The following table gives calculated density of states near the Fermi level and mean nearest-neighbour distance for 10 sheets that contain selenium. The calculations used r2SCAN+D3(BJ) and were carried out with VASP 6.6.1.

```
crystal	form	DOS within 0.2 eV of the Fermi level (states/eV per atom)	mean nearest-neighbour distance (Å)
Bi3Se4	single layer	0.34	2.899
NbTeSe	turned 180°, Se over a hollow	0.97	2.665
TiNbSe	single layer	0.57	2.656
GeTeSe	2 layers	0.51	2.650
TiSe2	5 layers	0.22	2.547
HfTaSe2S2	2 layers	0.36	2.524
TiSnSe2S2	2 layers	0.19	2.511
TaSeS	4 layers	0.76	2.509
VSe2	2 layers	0.78	2.468
VSnSe2S2	2 layers	0.34	2.466
```

Of the crystals listed, Bi3Se4 has the largest mean nearest-neighbour distance (2.899 Å) and VSnSe2S2 the smallest (2.466 Å). No systematic connection between the density of states near the Fermi level and the mean nearest-neighbour distance is apparent in these data.